**Band gaps of crystals of space group R3m**

For 10 crystals of space group R3m I computed the band gaps with r2SCAN+rVV10. The calculations were carried out in the unnamed plane-wave code, and the table summarizes the results. All calculations start from structures that I relaxed previously with r2SCAN. I obtained the mean atomic mass from the chemical formula alone, not from the calculations.

| crystal | mean atomic mass (u) | band gap (eV) |
|---|---|---|
| Al2Ga3N5 | 33.32 | 2.910 |
| Al2Ga3P5 | 41.80 | 1.822 |
| AlInP2 | 50.94 | 1.525 |
| Al2Ga3As5 | 63.77 | 1.267 |
| Al2In3As5 | 77.30 | 0.696 |
| Al2Ga3Sb5 | 87.19 | 0.631 |
| Al2GaIn2As5 | 72.79 | 0.600 |
| Cd5TeSeS3 | 86.48 | 0.200 |
| Ni4PdPt2 | 104.48 | 0.000 |
| Co3Ni3Ru | 64.85 | 0.000 |

Crystals with a higher mean atomic mass tend to have a smaller band gap, although the trend is not strict. An exception is Al2Ga3Sb5: its mean atomic mass of 87.19 u is higher than that of Co3Ni3Ru (64.85 u), but its band gap is larger, 0.631 eV compared with 0.000 eV. The 7 crystals that contain aluminium have a mean band gap of 1.350 eV, compared with 0.067 eV for the remaining ones.